# Data on crystals that contain bismuth: mean nearest-neighbour distance, minimum optical phonon frequency and maximum zone-centre phonon frequency without LO shift

Listed here are 7 crystals that contain bismuth together with their mean nearest-neighbour distance, minimum optical phonon frequency and maximum zone-centre phonon frequency without LO shift, which were computed with MACE-MPA-0 using MACE.

| crystal | structure | mean nearest-neighbour distance (Å) | min. optical phonon at Γ (cm⁻¹) | max. phonon at Γ, no LO shift (cm⁻¹) |
|---|---|---|---|---|
| CsBiO2 | R-3m | 2.630 | −95.61 | 337 |
| Sc2BiBrO4 | P4/mmm | 2.193 | 27.78 | 475 |
| NiPbBi2O6 | R3 | 2.165 | 79.94 | 566 |
| Sr2RuBiO6 | P4/mmm | 2.193 | −133.93 | 609 |
| AlRuBi2O6 | C2/m | 1.988 | −165.60 | 625 |
| LaGa2BiO6 | P-3m1 | 2.034 | 61.73 | 677 |
| Y2BiSbO7 | Imma | 2.134 | −67.37 | 798 |

At one end of the range stands CsBiO2, whose mean nearest-neighbour distance of 2.630 Å is the largest in the table, and at the other end AlRuBi2O6, with 1.988 Å. There is a general tendency for the maximum zone-centre phonon frequency without LO shift to be lower in crystals whose mean nearest-neighbour distance is larger. The tendency does not hold for every pair. Y2BiSbO7 has the larger mean nearest-neighbour distance (2.134 Å against 1.988 Å for AlRuBi2O6), yet its maximum zone-centre phonon frequency without LO shift of 798 cm⁻¹ is higher than that of AlRuBi2O6, at 625 cm⁻¹.

In the phonon table, negative frequencies stand for imaginary modes, and their presence means that the structure is not stable in the form given here.